The table lists net spin moments per atom for 7 crystals that contain vanadium, calculated with PBE in GPAW 26.7.0 with local orbitals. Prior to these calculations, all structures had been relaxed with PBEsol. Unlike the other columns, the mean atomic mass does not come from the calculations but from the formula.

```
crystal,net moment per atom (μB),mean atomic mass (u)
Li2VSe2 (Fmm2),0.6,44.55
V2Sb2P3Cl3 (Pmm2),0.4,54.47
NbV3O8 (C222),0.3,31.14
V2Se5 (Pmmn),0.1,70.96
Li2VS2 (Fmm2),0.4,25.79
NbV3O8 (Cmmm),0.3,31.14
Li2VSeS (Cmm2),0.5,35.17
```

- The net spin moment per atom ranges from 0.1 μB for V2Se5 to 0.6 μB for Li2VSe2.
- Within this set, mean atomic mass does not follow net spin moment per atom in any clear way.
- The mean net spin moment per atom is 0.5 μB among the 3 crystals that contain lithium and 0.3 μB among the rest.